## Calculated maximum zone-centre phonon frequency without LO shift and lattice parameter c of crystals of space group R3c that contain oxygen

We ran PBEsol calculations in VASP 6.6.1 on 9 crystals of space group R3c that contain oxygen and collected their maximum zone-centre phonon frequency without LO shift and lattice parameter c in the table below.

```
crystal  max. phonon at Γ, no LO shift (cm⁻¹)    c (Å)
ZrCdO3                                  742.5  14.5009
ScInO3                                  624.2  14.4380
LiBiO3                                  612.8  14.2255
ZnSnO3                                  667.6  14.0262
ScGaO3                                  642.3  13.7460
NaNbO3                                  904.6  13.7041
AlBiO3                                  719.8  13.2482
ScAlO3                                  699.9  13.1415
NiBiO3                                  543.0  13.0735
```

Knowing the maximum zone-centre phonon frequency without LO shift of a crystal here does not tell you much about its lattice parameter c.